We ran PBE in GPAW 26.7.0 on 6 films that contain aluminium. What came out is the mean nearest-neighbour distance, surface energy and work function you see in the table.

```
crystal        crystal structure    film  mean nearest-neighbour distance (Å)  surface energy (J/m²)  work function (eV)
Al7Cu(010)                  Cmmm  17.3 Å                               2.7146                  0.977               4.047
Al2Cu(0001)            CdI2 type   6.2 Å                               2.6876                  1.110               4.353
TiAlCu(11-20)               P3m1   4.2 Å                               2.5579                  1.439               4.046
Al2Co(001)                  P2/m  12.7 Å                               2.4985                  1.639               4.393
Al2NiPt(100)              Pmn2_1   8.3 Å                               2.4952                  1.602               4.743
AlFe(110)              CsCl type   6.1 Å                               2.4859                  2.012               4.707
```

Now compare the surface energy with the mean nearest-neighbour distance. A higher surface energy mostly comes with a smaller mean nearest-neighbour distance. Here's an exception. The surface energy of Al2Co(001), 1.639 J/m², is higher than the 1.602 J/m² of Al2NiPt(100). Even so, the mean nearest-neighbour distance of Al2Co(001) is larger: 2.4985 Å, where Al2NiPt(100) has 2.4952 Å. For the surface energy, the two ends are AlFe(110) at 2.012 J/m² and Al7Cu(010) at 0.977 J/m².